Density of states near the Fermi level and work function for a set of films that contain cobalt

Listed below are 12 films that contain cobalt with their density of states near the Fermi level and work function. These are calculated values, obtained with RPBE in SIESTA. For the structures themselves, I relied on an earlier relaxation with PBEsol.

\begin{tabular}{lrrrr}
\hline
crystal & crystal structure & film & DOS within 0.2 eV of the Fermi level (states/eV per atom) & work function (eV) \\
\hline
CoRuSi2(110) & P4/mmm & 8.1 Å & 0.392 & 4.47 \\
CoAuSiGe(100) & Pmn2\_1 & 7.1 Å & 0.517 & 4.37 \\
CoNi2Si6(001) & Immm & 5.7 Å & 0.556 & 4.76 \\
CoSi2(110) & fluorite & 9.4 Å & 0.558 & 4.62 \\
CoCuSn2(10-10) & P-3m1 & 13.8 Å & 0.691 & 3.89 \\
FeCo(010) & Cmmm & 4.0 Å & 0.796 & 4.51 \\
CoW2B2(100) & Immm & 4.7 Å & 0.826 & 4.21 \\
CoCu5(001) & P2/m & 6.2 Å & 0.837 & 4.67 \\
ZrHfCo4Si4(010) & C2/m & 5.5 Å & 0.999 & 4.12 \\
CoNiSi2(010) & Pmn2\_1 & 5.2 Å & 1.000 & 4.67 \\
Mn2Fe2Co(100) & C2/m & 17.2 Å & 1.165 & 3.50 \\
CoIr(001) & C2/m & 8.6 Å & 1.535 & 4.43 \\
\hline
\end{tabular}

Across these crystals, the work function and the density of states near the Fermi level vary without any clear relation to each other. For CoRuSi2(110) and CoIr(001), the work function hardly differs (4.47 eV against 4.43 eV), while the density of states near the Fermi level differs clearly (0.392 states/eV per atom against 1.535 states/eV per atom). At 4.76 eV, the work function of CoNi2Si6(001) is the largest in the table. That of Mn2Fe2Co(100), at 3.50 eV, is the smallest.